## Mean nearest-neighbour distance and lattice parameter c for crystals of space group P2/c

For 14 crystals of space group P2/c, the chgnet package calculations at the CHGNet 0.3.0 level give the mean nearest-neighbour distance and lattice parameter c shown below.

```
crystal  mean nearest-neighbour distance (Å)  c (Å)
ZnSeO4                                 1.812  4.844
TaAlO4                                 1.910  4.929
NiWO4                                  1.916  5.033
NbFeO4                                 1.952  5.070
ScNbO4                                 1.973  5.163
TaInO4                                 1.983  5.230
NbInO4                                 1.984  5.239
LuTaO4                                 1.985  5.250
DyTaO4                                 1.992  5.364
YTaO4                                  1.993  5.372
GdTaO4                                 2.000  5.410
ZrWO4                                  2.066  6.055
ZrSnO4                                 2.078  6.038
TiVSi4                                 2.506  5.876
```

The largest mean nearest-neighbour distance belongs to TiVSi4 (2.506 Å), the smallest to ZnSeO4 (1.812 Å). By and large, the crystals with the larger mean nearest-neighbour distance are also those with the larger lattice parameter c. TiVSi4 and ZrWO4 break the pattern. The mean nearest-neighbour distance of TiVSi4 is larger (2.506 Å against 2.066 Å), but its lattice parameter c is smaller (5.876 Å against 6.055 Å).